**Calculated mean nearest-neighbour distance and surface energy of films with (110) faces that contain nickel**

For 8 films with (110) faces that contain nickel we list here the mean nearest-neighbour distance and surface energy, which were obtained from calculations with PET-OMat-S, carried out in UPET 0.3.1.

\begin{tabular}{lrrrr}
\hline
crystal & crystal structure & film & mean nearest-neighbour distance (Å) & surface energy (J/m²) \\
\hline
FeNi5(110) & Pmmm & 8.0 Å & 2.4567 & 2.05 \\
CoNiCuIr(110) & Pmm2 & 6.4 Å & 2.5136 & 1.92 \\
AlNi(110) & CsCl type & 10.1 Å & 2.4637 & 1.57 \\
CoNiSiGe(110) & P4mm & 4.4 Å & 2.3282 & 0.94 \\
LiNi2Sn(110) & Heusler & 8.5 Å & 2.5188 & 1.02 \\
NiSi2(110) & fluorite & 7.6 Å & 2.3291 & 1.12 \\
Li2InNi(110) & F-43m & 6.5 Å & 2.5906 & 0.89 \\
NiSiGe(110) & half-Heusler & 7.8 Å & 2.3725 & 0.94 \\
\hline
\end{tabular}

The highest surface energy in the table belongs to FeNi5(110) and the lowest to Li2InNi(110), the two values being 2.05 J/m² and 0.89 J/m². If one sets the surface energy against the mean nearest-neighbour distance, no consistent pattern emerges for these crystals. Grouping the crystals shows a mean surface energy of 1.00 J/m² for the 3 that contain silicon, set against 1.49 J/m² for all the others.